# Crystals that contain gallium: longitudinal speed of sound and Young's modulus

This table gives the longitudinal speed of sound and Young's modulus of 14 crystals that contain gallium. The figures were calculated, using PET-MAD-S 1.6+D3(BJ) within UPET. Bear in mind that the mean atomic mass is a property of the formula alone and not an output of the calculations.

| crystal | longitudinal speed of sound (km/s) | mean atomic mass (u) | Young's modulus (GPa) |
|---|---|---|---|
| Al2Ga3InN6 (P1) | 7.74 | 38.50 | 267.9 |
| Al3GaIn2N6 (P31c) | 7.69 | 38.70 | 243.6 |
| Al3GaIn2N6 (P31m) | 7.65 | 38.70 | 240.9 |
| YAlGa3In3N8 (Pm) | 6.37 | 48.85 | 172.3 |
| Y2AlGa3In2N8 (Pm) | 6.23 | 47.23 | 146.6 |
| GaP (wurtzite) | 6.00 | 50.35 | 127.1 |
| Be2GaCuS4 (I-42m) | 6.58 | 34.94 | 122.3 |
| Ga3In2P5 (C2) | 5.41 | 59.37 | 106.7 |
| AlGa3In2AsP5 (P1) | 5.42 | 57.97 | 103.4 |
| Y4AlGa3N8 (Pm) | 5.71 | 43.99 | 90.8 |
| Zn2GaCuS4 (I-42m) | 5.32 | 49.03 | 86.1 |
| Ga3InSb4 (P-43m) | 3.83 | 101.38 | 65.8 |
| Ga2HgS4 (Aem2) | 3.87 | 66.90 | 58.7 |
| Ga2HgS4 (Ama2) | 3.80 | 66.90 | 51.9 |

The longitudinal speed of sound ranges from 3.80 km/s for Ga2HgS4 (Ama2) up to 7.74 km/s for Al2Ga3InN6. There is a tendency, rather than a strict rule, for a higher longitudinal speed of sound to accompany a higher Young's modulus. Compare Be2GaCuS4 with Y2AlGa3In2N8. The longitudinal speed of sound is 6.58 km/s for Be2GaCuS4 and 6.23 km/s for Y2AlGa3In2N8, so Be2GaCuS4 has the higher longitudinal speed of sound, but its Young's modulus is lower: 122.3 GPa against 146.6 GPa.